Calculated density and mean nearest-neighbour distance of crystals that contain nickel

The table below summarises the density and mean nearest-neighbour distance of 19 crystals that contain nickel. All values were obtained from SevenNet-0 calculations performed in SevenNet 0.13.0.

```
crystal             density (g/cm³)  mean nearest-neighbour distance (Å)
Zn2Co3Ni3C2 (R-3m)            7.932                                2.027
Ni2B (I4/mcm)                 8.083                                2.124
CoNi3Si2Ge2 (Pm)              7.118                                2.320
CoNiSiGe (Pmn2_1)             7.184                                2.331
Fe8CoNi3 (P-3m1)              9.077                                2.390
CoNiPd2Si2Ge2 (Pm)            7.819                                2.400
CoNiAs2 (Pnnm)                7.941                                2.420
Ni2PdRuGe4 (Pm)               8.603                                2.446
YNi2Si2 (I4/mmm)              5.813                                2.455
CoNiCuRh (C2)                 9.748                                2.495
MnAl3Ni4 (Im-3m)              6.356                                2.505
FeNi (WC type)                8.511                                2.509
NiRu (R-3m)                  10.550                                2.566
CoNi2Pd (I4/mmm)              9.674                                2.575
FeNi2Pt (P2/m)               12.300                                2.580
Fe5Ni2Pt3 (P4/mmm)           12.670                                2.586
Ni2Rh3Ru (C2/m)              11.073                                2.620
NiPdPb (P4/nmm)              11.700                                2.708
NiHgPb4 (I422)               11.543                                3.022
```

The mean nearest-neighbour distance is largest for NiHgPb4, at 3.022 Å, and smallest for Zn2Co3Ni3C2, at 2.027 Å. In broad terms, the mean nearest-neighbour distance tends to be larger where the density is higher. Ni2B and YNi2Si2 run counter to this tendency. The density of Ni2B (8.083 g/cm³) exceeds that of YNi2Si2 (5.813 g/cm³), whereas the mean nearest-neighbour distance of Ni2B (2.124 Å) is smaller than that of YNi2Si2 (2.455 Å).